**A table of density and lattice parameter a for crystals with the rock-salt structure**

We calculated the density and lattice parameter a of 15 crystals with the rock-salt structure with MS2, using GPAW. The table shows the results. The column for mean atomic mass follows from the formula of each crystal and does not depend on the calculations.

| crystal | mean atomic mass (u) | density (g/cm³) | a (Å) |
|---|---|---|---|
| KI | 83.0 | 3.100 | 7.0851 |
| LaSb | 130.3 | 6.343 | 6.4867 |
| LaP | 84.9 | 5.116 | 6.0418 |
| RbH | 43.2 | 2.645 | 6.0106 |
| PbS | 119.6 | 7.593 | 5.9373 |
| YAs | 81.9 | 5.572 | 5.8020 |
| SnAs | 96.8 | 6.948 | 5.6991 |
| KF | 29.0 | 2.564 | 5.3189 |
| TaSi | 104.5 | 10.387 | 5.1131 |
| TaP | 106.0 | 11.042 | 5.0329 |
| YN | 51.5 | 5.883 | 4.8796 |
| ZrC | 51.6 | 6.641 | 4.6915 |
| HfC | 95.3 | 12.802 | 4.6235 |
| ZrO | 53.6 | 7.540 | 4.5542 |
| AlN | 20.5 | 4.116 | 4.0445 |

Crystals with a higher density mostly have a higher mean atomic mass as well. Compared with LaSb, HfC has a higher density (12.802 g/cm³ against 6.343 g/cm³) but a lower mean atomic mass (95.3 u against 130.3 u), which runs against the trend. The atoms of LaSb are heavier on average, yet LaSb is the less dense of the two. This is because they take up more room, with a volume per atom of 34.12 Å³ against 12.35 Å³ for HfC.